For 10 crystals that contain titanium, the band gaps were calculated with LAK using VASP 6.6.1, and the values are given below. All calculations were performed on structures previously relaxed with HSE06. It should be kept in mind that the mean atomic mass is given by the formula alone.

| crystal | structure | mean atomic mass (u) | band gap (eV) |
|---|---|---|---|
| Ba2HfTiO6 | P4/mmm | 60 | 2.38 |
| Ba4ZrHfTi2O12 | I4/mmm | 55 | 2.38 |
| Ba3Zr2TiO9 | P-3m1 | 52 | 3.23 |
| Sr2TiPtO6 | I4/m | 51 | 1.50 |
| Sr2HfTiO6 | I4/m | 50 | 3.36 |
| Sr2TiSnO6 | I4/m | 44 | 3.93 |
| Ca2TiPtO6 | I4/m | 42 | 1.47 |
| TiO2 | P6_3/mmc | 27 | 4.03 |
| Ti3SiO8 | P3m1 | 25 | 4.08 |
| TiSi3O8 | P3m1 | 22 | 5.02 |

Where the mean atomic mass is higher, the band gap is mostly smaller. Against the trend, a higher mean atomic mass is found for Ba3Zr2TiO9 than for Ca2TiPtO6 (52 u and 42 u), whereas the band gap of Ba3Zr2TiO9 is larger: 3.23 eV, compared with 1.47 eV. The mean atomic mass is nearly the same for Ba3Zr2TiO9 (52 u) and Sr2TiPtO6 (51 u), but the band gap differs clearly: 3.23 eV against 1.50 eV.